This table covers 8 germanium-doped crystals. The columns give change in volume per atom, distance to the site's neighbours and substitution energy, calculated with PET-OMat-S using UPET.

```
crystal   crystal structure                      defect  change in volume (%)  mean distance to neighbours (Å)  substitution energy (eV)
PbO2                   Pa-3  Ge-doped, cell of 48 atoms                  −2.5                             1.98                     −1.44
Cd2SnO4                Pbam  Ge-doped, cell of 28 atoms                  −2.3                             1.98                      0.31
AlInS3                  R32  Ge-doped, cell of 30 atoms                  −0.7                             2.59                      1.15
VMn2Al              Heusler  Ge-doped, cell of 32 atoms                  −0.3                             2.51                      0.09
TiAl3                I4/mmm  Ge-doped, cell of 36 atoms                  −0.1                             2.84                      0.12
TiAl6W                 C2/m  Ge-doped, cell of 24 atoms                   0.1                             2.81                      0.75
Al5GaAs6               Pmm2  Ge-doped, cell of 48 atoms                   0.2                             2.44                      1.27
Al2GaN3                  Cm  Ge-doped, cell of 24 atoms                   0.4                             1.91                      3.68
```

Ge-doped Al2GaN3 has the highest substitution energy in the table, at 3.68 eV. Ge-doped PbO2 has the lowest, at −1.44 eV. The change in volume per atom and the substitution energy tend to rise together. One exception involves Ge-doped VMn2Al and Ge-doped Cd2SnO4. Of the two, Ge-doped VMn2Al has the larger change in volume per atom, −0.3 % to −2.3 %. Its substitution energy, at 0.09 eV, is lower than the 0.31 eV of Ge-doped Cd2SnO4.

Each defect is neutral. Its energy is given for atoms exchanged with the pure elements.